The defect formation energy, gap between filled and empty levels and maximum shift of a host atom shown here for 10 point defects in crystals that contain oxygen were obtained by calculation, with r2SCAN+D3(BJ) as the method and the unnamed code as the program.

```
crystal     crystal structure                                             defect  defect formation energy (eV)  gap between filled and empty levels (eV)  max. shift of a host atom (Å)
Ga4InCu3O8               Pmm2         Cu vacancy (site 1 of 3), cell of 31 atoms                         1.239                                      0.00                          0.074
Sc2AlGaO6                  R3         Sc vacancy (site 2 of 2), cell of 39 atoms                        13.636                                      0.18                          0.190
Si3SnO8                  Immm         Si vacancy (site 1 of 2), cell of 47 atoms                        14.107                                      0.00                          0.238
In2Ge2O7                Fd-3m                  Cu interstitial, cell of 45 atoms                         4.574                                      0.00                          0.315
Mg2SiO4                spinel                       Si vacancy, cell of 55 atoms                        16.998                                      0.55                          0.365
KBi2SbO6                   R3                        K vacancy, cell of 39 atoms                         3.667                                      0.29                          0.403
AlIn2Cu3O6               C2/m  Al-on-Cu antisite (4-fold site), cell of 36 atoms                        −0.591                                      0.52                          0.443
GeO2                 P4_2/mnm                   O interstitial, cell of 49 atoms                         6.931                                      2.67                          0.591
MgZnO2                   P3m1                   O interstitial, cell of 37 atoms                         1.695                                      2.25                          0.801
MgSnO2                     Pm         Mg vacancy (site 1 of 3), cell of 23 atoms                         5.402                                      1.25                          1.062
```

Grouping by whether they contain indium, we find a mean gap between filled and empty levels of 0.17 eV for the 3 that do and 1.03 eV for those that do not. If we compare the maximum shift of a host atom with the gap between filled and empty levels, we find that the two rise together for the most part. One exception is the Cu interstitial in In2Ge2O7 compared with the Sc vacancy in Sc2AlGaO6. Although the maximum shift of a host atom of the Cu interstitial in In2Ge2O7 is larger, at 0.315 Å against 0.190 Å, its gap between filled and empty levels of 0.00 eV is smaller than the 0.18 eV of the Sc vacancy in Sc2AlGaO6.